Crystals of space group Cmc2_1: transverse speed of sound, shear modulus and longitudinal speed of sound

The values in the table are not measured but calculated: transverse speed of sound, shear modulus and longitudinal speed of sound for 16 crystals of space group Cmc2_1, obtained with MACE-MPA-0 in MACE.

```
crystal      transverse speed of sound (km/s)  shear modulus (GPa)  longitudinal speed of sound (km/s)
WMo2N3                                  4.336               218.86                               7.882
B3PN2                                   5.887               107.47                              10.504
Al2GaN3                                 5.067               106.95                               8.723
Ta2NbN5                                 3.042                77.62                               6.130
Sc2SiO5                                 4.535                72.17                               8.638
AlIn2N3                                 3.300                64.19                               6.072
Ge2N2O                                  3.373                50.53                               5.787
ScIn2N3                                 2.854                45.83                               5.564
Al3As2P                                 3.343                35.82                               6.452
MgZnCd2O4                               2.271                27.97                               5.074
Sr2YInSe5                               2.002                20.11                               3.514
Ba2MgAs2                                2.021                18.28                               3.580
MgZnCdTeSe2                             1.961                17.89                               3.814
Ba2CaAs2                                1.834                14.12                               3.368
RbKTe3                                  1.208                 5.75                               2.268
Cs2TeSe2                                1.152                 5.75                               2.101
```

A mean shear modulus of 95.92 GPa is found for the 7 crystals that contain nitrogen, and one of 24.21 GPa for the rest. If we order the crystals by longitudinal speed of sound, the shear modulus mostly increases along the list as well. A case that runs against it is Al2GaN3, whose longitudinal speed of sound of 8.723 km/s exceeds the 7.882 km/s of WMo2N3, while its shear modulus of 106.95 GPa is lower than the value for WMo2N3, 218.86 GPa.